### Calculated values of density of states near the Fermi level and maximum atomic spin moment for a set of point defects in crystals that contain iron

This table collects 19 point defects in crystals that contain iron. Their density of states near the Fermi level and maximum atomic spin moment were calculated with the unnamed code at the r2SCAN level.

| crystal | crystal structure | defect | DOS within 0.4 eV of the Fermi level (states/eV per atom) | max. spin moment of an atom (μB) |
|---|---|---|---|---|
| Fe3Ge | Fm-3m | Sn-doped, cell of 32 atoms | 0.787 | 2.74 |
| Fe7Pt | Im-3m | N interstitial, cell of 33 atoms | 0.510 | 2.98 |
| Ga5Fe3Co8 | R-3m | Ga-on-Fe antisite (site 1 of 2), cell of 48 atoms | 0.522 | 2.99 |
| FeNi | C2 | 8.33% Co | 0.676 | 3.01 |
| Fe | fcc | 6.25% Co | 0.873 | 2.92 |
| FeGe2 | I4/mcm | As-doped, cell of 24 atoms | 0.413 | 2.10 |
| Fe6Si | R-3m | far pair of Ru dopants, cell of 28 atoms | 0.611 | 2.76 |
| Fe2TeO6 | P4_2/mnm | Se-doped, cell of 36 atoms | 0.071 | 3.96 |
| Sr2FeCuSO3 | P4/nmm | 25% Y | 0.175 | 3.59 |
| ZrFe4P2 | P4_2/mnm | Fe-on-Zr antisite, cell of 28 atoms | 0.625 | 3.28 |
| ScFeGe | P-62m | Ru-doped, cell of 27 atoms | 0.545 | 2.92 |
| FeNi3 | Cu3Au type | Rh-doped, cell of 32 atoms | 0.706 | 3.24 |
| Cr2FeS4 | spinel | S interstitial, cell of 29 atoms | 0.249 | 3.26 |
| FePd4 | R-3m | 25% Cr | 1.020 | 3.35 |
| Fe2NiPt | Cmmm | Fe vacancy, cell of 31 atoms | 0.656 | 3.22 |
| FeCo2Ge | Heusler | Ga-doped, cell of 32 atoms | 0.203 | 3.12 |
| GaFe3Co4 | P4/mmm | Ga-on-Co antisite, cell of 32 atoms | 0.281 | 3.11 |
| FeNi4Pd2Pt | P4mm | Pd vacancy, cell of 31 atoms | 0.927 | 3.29 |
| FeCu2SnSe4 | I-42m | C interstitial, cell of 33 atoms | 0.211 | 3.27 |

If you sort by density of states near the Fermi level, FePd4 with 25% Cr comes out on top with 1.020 states/eV per atom, while Se-doped Fe2TeO6 sits at the bottom with 0.071 states/eV per atom. If you compare maximum atomic spin moment with density of states near the Fermi level row by row, no consistent trend shows up.

The mean density of states near the Fermi level is 0.741 states/eV per atom for the 4 crystals that contain nickel and 0.473 states/eV per atom for all the others. The Fe-on-Zr antisite in ZrFe4P2 and the C interstitial in FeCu2SnSe4 have nearly the same maximum atomic spin moment (3.28 μB and 3.27 μB), but their densities of states near the Fermi level clearly differ: 0.625 states/eV per atom against 0.211 states/eV per atom.